The table holds 9 crystals that contain oxygen. It lists their minimum direct gap, volume per atom and density. Quantum ESPRESSO 7.5 was used to compute these with vdW-DF3-opt1. Unlike the other values, the mean atomic mass is not computed. It comes from the formula alone.

\begin{tabular}{lrrrrr}
\hline
crystal & structure & mean atomic mass (u) & minimum direct gap (eV) & volume per atom (Å³) & density (g/cm³) \\
\hline
SrTiO3 & R-3c & 36.70 & 2.02 & 11.84 & 5.15 \\
SrSnO3 & R-3c & 50.87 & 2.05 & 13.33 & 6.34 \\
AlGaIn2O6 & P-6m2 & 42.23 & 2.07 & 11.30 & 6.21 \\
Ga2O3 & C2/m & 37.49 & 2.16 & 10.62 & 5.86 \\
ZnAlNO & Pmc2\_1 & 30.59 & 2.34 & 11.11 & 4.57 \\
KNbO3 & Amm2 & 36.00 & 2.72 & 12.86 & 4.65 \\
Ba3ZrSn2O9 & P-3m1 & 58.98 & 2.83 & 14.37 & 6.82 \\
BaZnO2 & R-3m & 58.68 & 3.17 & 21.70 & 4.49 \\
SrHfO3 & R-3c & 62.82 & 4.22 & 13.58 & 7.68 \\
\hline
\end{tabular}

Crystals with a higher mean atomic mass mostly have a higher density as well. This is a tendency, not a strict rule. An exception: BaZnO2 has a mean atomic mass of 58.68 u, above the 36.70 u of SrTiO3. Its density, 4.49 g/cm³, is lower than the 5.15 g/cm³ of SrTiO3. Why is BaZnO2 less dense than SrTiO3 despite its heavier atoms? The answer is the volume per atom. It is 21.70 Å³ for BaZnO2 and 11.84 Å³ for SrTiO3. Density is the mean atomic mass over this volume. The volume difference is the whole reason. The mean atomic mass hardly differs between Ba3ZrSn2O9 and BaZnO2. It is 58.98 u and 58.68 u. The density is clearly different, at 6.82 g/cm³ and 4.49 g/cm³. Split the table by whether the crystals contain strontium. The 3 that do have a mean density of 6.39 g/cm³. The rest have 5.43 g/cm³.